We calculated the mean nearest-neighbour distance and band gap of 11 crystals that contain oxygen. The method was PBEsol. The calculations ran in VASP 6.6.1. The mean atomic mass was not calculated. It is taken from the formula.

| crystal | mean atomic mass (u) | mean nearest-neighbour distance (Å) | band gap (eV) |
|---|---|---|---|
| Na2TiO3 (Immm) | 23.6 | 2.058 | 1.373 |
| Li2LaAlO4 (C2/m) | 30.5 | 1.902 | 2.652 |
| Y2TiAlO6 (Fm-3m) | 34.9 | 2.009 | 0.000 |
| LuSc2AlO6 (P-6m2) | 38.8 | 2.007 | 3.446 |
| LaNbO4 (Pmn2_1) | 49.3 | 2.024 | 2.822 |
| W2SiGeO8 (Pmmm) | 49.7 | 1.862 | 0.000 |
| Cs2TeSeO8 (I-4m2) | 50.0 | 1.973 | 0.000 |
| ScZnAuO4 (R3m) | 53.0 | 2.047 | 0.000 |
| Sr2MoPbO6 (Fm-3m) | 57.4 | 2.176 | 0.329 |
| TaInO4 (I4_1/amd) | 60.0 | 2.007 | 2.683 |
| RuGePb2O6 (I4/m) | 68.4 | 2.057 | 0.000 |

The mean nearest-neighbour distance ranges from 1.862 Å for W2SiGeO8 to 2.176 Å for Sr2MoPbO6. For these crystals, knowing the mean nearest-neighbour distance does not help to guess the mean atomic mass. Compare Na2TiO3 with ScZnAuO4. The mean nearest-neighbour distance is almost equal, 2.058 Å against 2.047 Å. The mean atomic mass is not, 23.6 u against 53.0 u.